### Ionisation energy and minimum direct gap for a set of films that contain arsenic

The table lists ionisation energy and minimum direct gap for 20 films that contain arsenic, calculated with HSE06 in VASP 6.6.1. All structures were first relaxed with PBE and then used as input.

```
crystal            crystal structure    film  ionisation energy (eV)  minimum direct gap (eV)
BAs(110)                 zinc blende  15.3 Å                     5.5                    2.230
K2PdAs2(100)                    Cmcm  13.2 Å                     3.2                    1.062
AlGaSbAs(11-20)                 P3m1   8.5 Å                     5.5                    1.787
Al5As2P3(11-20)                  R3m   4.0 Å                     6.4                    2.954
Ga2In2AsP3(11-20)                R3m   4.1 Å                     5.9                    2.644
AlInAsP(11-20)                   R3m   6.2 Å                     5.7                    1.120
InAs(10-10)                 wurtzite   3.8 Å                     5.5                    2.011
Al2InSb2As(11-20)               P3m1   4.4 Å                     5.6                    2.147
Al5AsP4(100)                     I-4  17.6 Å                     5.5                    1.663
In2SbAs(11-20)                   R3m   9.1 Å                     5.1                    1.216
Li2Zn2AsP(11-20)                 R3m   6.2 Å                     4.6                    1.782
Al2InAs2P(100)                  Imm2   4.1 Å                     6.0                    2.734
CaGa2As2(11-20)                 R-3m   4.0 Å                     4.4                    1.709
Al3AsP2(11-20)                  P3m1   9.9 Å                     6.0                    1.761
PbAs2O6(11-20)                 P-31m   7.5 Å                     8.3                    4.375
Al3SbAs2(100)                  I-4m2   6.3 Å                     5.4                    0.923
Al2Ga2InAs5(010)                  Cm   8.2 Å                     5.6                    1.779
Al5As4P(11-20)                   R3m   4.0 Å                     6.2                    2.868
Ga2InSbAs2(11-20)               P3m1  10.7 Å                     5.2                    1.306
GaIn2As3(11-20)                 P3m1   8.6 Å                     5.3                    1.494
```

The largest minimum direct gap in the table belongs to PbAs2O6(11-20) (4.375 eV), the smallest to Al3SbAs2(100) (0.923 eV). Where the ionisation energy is higher, the minimum direct gap is usually larger too. Compared with Li2Zn2AsP(11-20), AlInAsP(11-20) has a higher ionisation energy (5.7 eV against 4.6 eV) but a smaller minimum direct gap (1.120 eV against 1.782 eV), contrary to the tendency.